# Crystals that contain lead: formation energy and minimum direct gap

Listed are 12 crystals that contain lead with their formation energy and minimum direct gap, as calculated with PBEsol in VASP 6.6.1.

```
crystal       structure  formation energy (eV/atom)  minimum direct gap (eV)
BaSi2PbO6          Amm2                       -2.45                     3.34
HfPbO3             Pnma                       -2.66                     2.63
ZrHf2Pb3O9         Cmmm                       -2.60                     2.38
InPb2SbO6        P4/mmm                       -1.33                     1.39
Ti2SnPbO6         Fm-3m                       -2.36                     1.23
Si4PbC5              Cm                        0.15                     1.04
ZnHgPbSe3          P3m1                       -0.33                     0.75
Ge2Pb4TeSe4S       Amm2                       -0.34                     0.50
Ba3Pb2         P4_32_12                       -0.61                     0.46
Ag3PbP7          P2_1/m                       -0.03                     0.45
GePbSeS          Pmn2_1                       -0.38                     0.33
Pb4TeSeS2          C2/m                       -0.49                     0.33
```

HfPbO3 has the lowest formation energy (-2.66 eV/atom), and Si4PbC5 the highest (0.15 eV/atom). The minimum direct gap broadly runs against the formation energy: crystals whose formation energy is higher mostly have a smaller minimum direct gap.

The tendency does not hold for Si4PbC5 and Pb4TeSeS2: the formation energy of Si4PbC5 is higher (0.15 eV/atom against -0.49 eV/atom), while its minimum direct gap is larger (1.04 eV against 0.33 eV). The mean formation energy is -2.28 eV/atom for the 5 crystals that contain oxygen and -0.29 eV/atom for the remainder.